Results for crystals of space group Cmcm: Poisson's ratio and lattice parameter b

We calculated the Poisson's ratio and lattice parameter b of 6 crystals of space group Cmcm with LDA, using VASP, and the results are given below.

| crystal | Poisson's ratio | b (Å) |
|---|---|---|
| VGaO4 | 0.26 | 8.0955 |
| VAlO4 | 0.25 | 7.9767 |
| B3P2N | 0.23 | 5.1237 |
| Ag2Se | 0.35 | 7.7964 |
| LiAgS | 0.33 | 6.4217 |
| AgAuS | 0.37 | 6.9967 |

For Poisson's ratio, the extremes were AgAuS at 0.37 and B3P2N at 0.23. Across the table, the lattice parameter b gave no clear indication of the Poisson's ratio.